I calculated the Fermi velocity and density of states near the Fermi level of 17 elemental crystals with rSCAN, using GPAW 26.7.0, and the values are collected in the table below. The crystal structures I started from were relaxed with PBE.

```
crystal  structure  mean Fermi velocity (×10⁵ m/s)  DOS within 0.2 eV of the Fermi level (states/eV per atom)
Pd             fcc                             2.8                                                       2.11
Ti             fcc                             3.5                                                       1.58
Ta             bcc                             6.1                                                       1.28
Ni             fcc                             3.4                                                       1.28
Ni             bcc                             3.7                                                       1.17
Ru             hcp                             6.9                                                       0.79
Mo             bcc                             8.1                                                       0.59
Sn          I4/mmm                            15.9                                                       0.51
Al             hcp                            15.2                                                       0.40
Cu             hcp                            10.2                                                       0.31
Cu          I4/mmm                            11.3                                                       0.30
Cu             bcc                            11.3                                                       0.30
Cu        P6_3/mmc                            10.3                                                       0.30
Cu             fcc                            11.4                                                       0.29
Ag             hcp                            13.3                                                       0.28
Ag             fcc                            14.5                                                       0.26
Ga            Cmce                             7.9                                                       0.20
```

The spread in density of states near the Fermi level is set by Pd, at 2.11 states/eV per atom, and Ga, at 0.20 states/eV per atom. I see a general trend: a higher density of states near the Fermi level usually comes with a lower Fermi velocity. Compare Sn with Ga. The density of states near the Fermi level of Sn is 0.51 states/eV per atom, that of Ga 0.20 states/eV per atom, but the Fermi velocity of Sn, 15.9 ×10⁵ m/s, is higher than that of Ga, 7.9 ×10⁵ m/s. I averaged the density of states near the Fermi level separately: 0.30 states/eV per atom for the 5 crystals that contain copper, and 0.87 states/eV per atom for the rest.